### Calculated Debye temperature, shear modulus and formation energy for crystals that contain carbon

For 12 crystals that contain carbon we have calculated the Debye temperature, shear modulus and formation energy with MACE-MPA-0, using MACE 0.3.16, and the results are collected in the following table. Only the mean atomic mass stands apart from the calculated values, because it is determined by the formula.

<table>
<tr><th>crystal</th><th>structure</th><th>mean atomic mass (u)</th><th>elastic Debye temperature (K)</th><th>shear modulus (GPa)</th><th>formation energy (eV/atom)</th></tr>
<tr><td>Si6SnC</td><td>Pm</td><td>37.4</td><td>439.69</td><td>41</td><td>0.18</td></tr>
<tr><td>Si5GeSnC3</td><td>Cm</td><td>36.8</td><td>444.17</td><td>44</td><td>0.16</td></tr>
<tr><td>Si8Ge7C</td><td>F-43m</td><td>46.6</td><td>375.86</td><td>36</td><td>0.14</td></tr>
<tr><td>Si7C5</td><td>P3m1</td><td>21.4</td><td>801.34</td><td>92</td><td>0.09</td></tr>
<tr><td>Si3GeC2</td><td>I-4m2</td><td>30.2</td><td>585.96</td><td>66</td><td>0.04</td></tr>
<tr><td>Al2Fe6C</td><td>P4/mmm</td><td>44.6</td><td>555.35</td><td>93</td><td>−0.20</td></tr>
<tr><td>TaNbV2C4</td><td>P4/mmm</td><td>53.0</td><td>703.03</td><td>183</td><td>−0.50</td></tr>
<tr><td>Ti2VCrC4</td><td>C2/m</td><td>30.8</td><td>920.44</td><td>190</td><td>−0.59</td></tr>
<tr><td>Ti2V2CN</td><td>Pm</td><td>37.3</td><td>639.21</td><td>100</td><td>−0.88</td></tr>
<tr><td>HfTi5C2N2</td><td>C2</td><td>47.0</td><td>575.17</td><td>102</td><td>−1.12</td></tr>
<tr><td>ZnCdC2O6</td><td>R32</td><td>29.8</td><td>439.16</td><td>39</td><td>−1.55</td></tr>
<tr><td>Si3C2O10</td><td>C2</td><td>17.9</td><td>484.40</td><td>26</td><td>−2.13</td></tr>
</table>

The shear modulus is highest for Ti2VCrC4, where it reaches 190 GPa, and lowest for Si3C2O10, where it comes to 26 GPa. We can see a general tendency here: where the Debye temperature is higher, the shear modulus is mostly higher as well. The tendency does not hold for Si7C5 and HfTi5C2N2. With a higher Debye temperature (801.34 K against 575.17 K), Si7C5 still has a lower shear modulus (92 GPa against 102 GPa). Among the crystals, 3 contain vanadium. Their shear modulus averages 158 GPa, and that of the others averages 60 GPa.